# Crystals that contain gold: calculated density and volume per atom

This table contains 7 crystals that contain gold. Their density and volume per atom were computed in VASP with PBEsol+D3(BJ). It should be kept in mind that the mean atomic mass is given by the formula alone.

```
crystal     structure  density (g/cm³)  volume per atom (Å³)  mean atomic mass (u)
Li3Au           Fm-3m             6.53                  13.8                 54.45
SrAuSi3          I4mm             6.69                  18.3                 73.77
CaAuSi          P-6m2             7.76                  18.9                 88.38
In2Au    antifluorite            10.54                  22.4                142.20
CdAu         P4_2/ncm            12.61                  20.4                154.69
Hf3Au      Cu3Au type            16.03                  19.0                183.11
AuW       zinc blende            13.68                  23.1                190.41
```

Of all entries, AuW has the largest volume per atom, at 23.1 Å³, while Li3Au has the smallest, at 13.8 Å³. A tendency is seen for the mean atomic mass to rise with the volume per atom: a larger volume per atom mostly goes with a higher mean atomic mass. Against the trend, a larger volume per atom is found for In2Au than for Hf3Au (22.4 Å³ and 19.0 Å³), whereas the mean atomic mass of In2Au is lower: 142.20 u, compared with 183.11 u. The volume per atom is nearly the same for CaAuSi (18.9 Å³) and Hf3Au (19.0 Å³), but the mean atomic mass differs clearly: 88.38 u against 183.11 u.